### Results for crystals that contain magnesium: band gaps

The table lists the band gaps of 10 crystals that contain magnesium, as calculated with HSE06 in VASP 6.6.1. The crystal structures had been relaxed with PBEsol before these calculations. Unlike the other columns, the mean atomic mass is not calculated but taken from the formula.

```
crystal        structure  band gap (eV)  mean atomic mass (u)
MgCdC2O6             R-3           5.80                 25.67
Mg3H3N             Pm-3m           4.39                 12.85
Mg2SeS              P3m1           3.89                 39.91
MgZnO2             P-4m2           3.68                 30.42
MgAg2C2O6            R-3           3.23                 32.73
Mg3Te2Se            Imm2           2.99                 67.85
MgCd5Se3S3          P3m1           1.79                 76.62
CaMgZn4As4          P2/m           0.76                 62.56
MgAgAs      half-Heusler           0.00                 69.03
Li2Mg2BiAs          P4mm           0.00                 57.73
```

In most cases, the crystals with a higher mean atomic mass are those with a smaller band gap. The tendency does not hold for every pair. For MgCd5Se3S3, the mean atomic mass is higher than for Li2Mg2BiAs (76.62 u and 57.73 u), but the band gap is larger (1.79 eV and 0.00 eV). The mean band gap is 0.25 eV for the 3 crystals that contain arsenic and 3.68 eV for the others. For Mg3Te2Se and MgAgAs, the mean atomic mass is nearly equal (67.85 u and 69.03 u), while the band gap differs markedly (2.99 eV and 0.00 eV).

Whether all of these crystals can actually be made is not settled by calculations of this kind, and some exist only on paper.